## Calculated minimum direct gap and volume per atom for crystals of space group P3m1

The following table covers 17 crystals of space group P3m1. It shows their calculated minimum direct gap and volume per atom, obtained with LDA in VASP. Unlike the other columns, the mean atomic mass was not computed. It is simply read off from the formula. Volumes calculated with LDA are usually slightly smaller than measured ones, which makes the densities slightly too high. Calculations of this kind do not show whether all of these crystals can be made. Some of them exist only on paper.

<table>
<tr><th>crystal</th><th>minimum direct gap (eV)</th><th>mean atomic mass (u)</th><th>volume per atom (Å³)</th></tr>
<tr><td>BaGeCO</td><td>1.1</td><td>59.5</td><td>16.798</td></tr>
<tr><td>SiSnC2</td><td>2.1</td><td>42.7</td><td>12.859</td></tr>
<tr><td>Cd3SeS2</td><td>0.6</td><td>80.1</td><td>25.108</td></tr>
<tr><td>Al4Se3S</td><td>2.1</td><td>47.1</td><td>23.178</td></tr>
<tr><td>Cd3Te2Se</td><td>0.2</td><td>111.9</td><td>31.132</td></tr>
<tr><td>CaZrO3</td><td>3.6</td><td>35.9</td><td>12.053</td></tr>
<tr><td>In3BN4</td><td>0.3</td><td>51.4</td><td>12.825</td></tr>
<tr><td>HfSi3O8</td><td>4.4</td><td>32.6</td><td>19.494</td></tr>
<tr><td>Zn2CdS3</td><td>1.4</td><td>56.6</td><td>20.355</td></tr>
<tr><td>SrGaGeH</td><td>0.4</td><td>57.7</td><td>17.981</td></tr>
<tr><td>AlInP2</td><td>1.6</td><td>50.9</td><td>22.371</td></tr>
<tr><td>Ga7InP8</td><td>0.8</td><td>53.2</td><td>20.242</td></tr>
<tr><td>Cu5AgCl6</td><td>0.4</td><td>53.2</td><td>18.547</td></tr>
<tr><td>AlIn2P3</td><td>1.2</td><td>58.3</td><td>23.182</td></tr>
<tr><td>Sn3Se2S4</td><td>1.0</td><td>71.4</td><td>22.698</td></tr>
<tr><td>MgZn2S3</td><td>2.3</td><td>41.9</td><td>19.708</td></tr>
<tr><td>YGaBiN3</td><td>0.5</td><td>68.3</td><td>13.081</td></tr>
</table>

For the minimum direct gap, the two ends of the range are HfSi3O8 and Cd3Te2Se. HfSi3O8 sits at the top with 4.4 eV, and Cd3Te2Se sits at the bottom with 0.2 eV. Most crystals with a higher mean atomic mass have a smaller minimum direct gap. This is a tendency, not a strict rule. Not every pair fits. Compare BaGeCO (mean atomic mass 59.5 u, minimum direct gap 1.1 eV) with In3BN4 (mean atomic mass 51.4 u, minimum direct gap 0.3 eV). The mean atomic mass is higher for BaGeCO, and yet the minimum direct gap is larger. Of the crystals in the table, 3 contain oxygen. These have a mean minimum direct gap of 3.0 eV. The other crystals have a mean of 1.1 eV.